Crystals of three elements: elastic constant C12, longitudinal speed of sound and density

For 11 crystals of three elements, the table gives the elastic constant C12, longitudinal speed of sound and density as calculated with PET-OMat-S using UPET.

| crystal | C12 (GPa) | longitudinal speed of sound (km/s) | density (g/cm³) |
|---|---|---|---|
| K2PtCl6 (Fm-3m) | 9 | 2.69 | 3.22 |
| In2TlP3 (I-4m2) | 22 | 4.11 | 5.37 |
| Si4Ge7Sn3 (R3m) | 31 | 4.77 | 4.59 |
| InAgSe2 (P3m1) | 41 | 3.25 | 5.39 |
| Ca3TaO4 (Pm-3m) | 56 | 5.95 | 5.85 |
| Y3VO6 (P-62m) | 96 | 6.02 | 3.97 |
| YAlN2 (R-3m) | 128 | 7.41 | 5.17 |
| Co4WMo (F-43m) | 135 | 5.65 | 11.90 |
| TaAl2Pt (I4/mmm) | 156 | 4.15 | 11.19 |
| ZrV2C3 (I4/mmm) | 159 | 8.61 | 6.05 |
| Nb6CN2 (P-31m) | 167 | 6.76 | 7.89 |

The longitudinal speed of sound ranges from 2.69 km/s for K2PtCl6 to 8.61 km/s for ZrV2C3. The elastic constant C12 and the longitudinal speed of sound mostly rise together across the table. TaAl2Pt runs against this: its elastic constant C12 is higher than that of Ca3TaO4 (156 GPa against 56 GPa), yet its longitudinal speed of sound is lower (4.15 km/s against 5.95 km/s).